### Computed maximum shift of a host atom, defect formation energy and outward shift of the neighbours across copper vacancies in crystals that contain oxygen

The calculations used SevenNet-l3i5 in SevenNet and cover 9 copper vacancies in crystals that contain oxygen. For each, the table gives the maximum shift of a host atom, defect formation energy and outward shift of the neighbours.

\begin{tabular}{lrrrrr}
\hline
crystal & crystal structure & defect & max. shift of a host atom (Å) & defect formation energy (eV) & mean outward shift of neighbours (Å) \\
\hline
LiCuO & C2/m & Cu vacancy (5-fold site), cell of 23 atoms & 1.344 & -0.096 & 0.88 \\
CaCu2O3 & Pmmn & Cu vacancy, cell of 23 atoms & 0.708 & 1.061 & 0.30 \\
Cu6SnO8 & Fm-3m & Cu vacancy, cell of 29 atoms & 0.214 & 1.394 & 0.21 \\
GaInCu2O4 & P-3m1 & Cu vacancy, cell of 31 atoms & 0.199 & 0.740 & 0.08 \\
Ba2ScCuO4 & P4/mmm & Cu vacancy, cell of 31 atoms & 0.199 & 1.585 & 0.20 \\
La2CuO4 & Cmce & Cu vacancy, cell of 27 atoms & 0.186 & 0.758 & 0.10 \\
GaCuO2 & P6\_3/mmc & Cu vacancy, cell of 31 atoms & 0.167 & 0.686 & 0.06 \\
CuScO2 & P6\_3/mmc & Cu vacancy, cell of 31 atoms & 0.161 & 0.563 & 0.12 \\
Ba2LuCu3O6 & P4/mmm & Cu vacancy (4-fold site), cell of 47 atoms & 0.098 & 0.638 & 0.08 \\
\hline
\end{tabular}

The maximum shift of a host atom mostly increases with the outward shift of the neighbours, so a larger outward shift of the neighbours usually means a larger maximum shift of a host atom. The Cu vacancy in CuScO2 and the Cu vacancy in GaInCu2O4 run against this tendency. The Cu vacancy in CuScO2 has the larger outward shift of the neighbours of the two (0.12 Å against 0.08 Å), yet its maximum shift of a host atom is smaller (0.161 Å against 0.199 Å). We consider neutral defects only. Their energies are computed for atoms exchanged with the pure elements.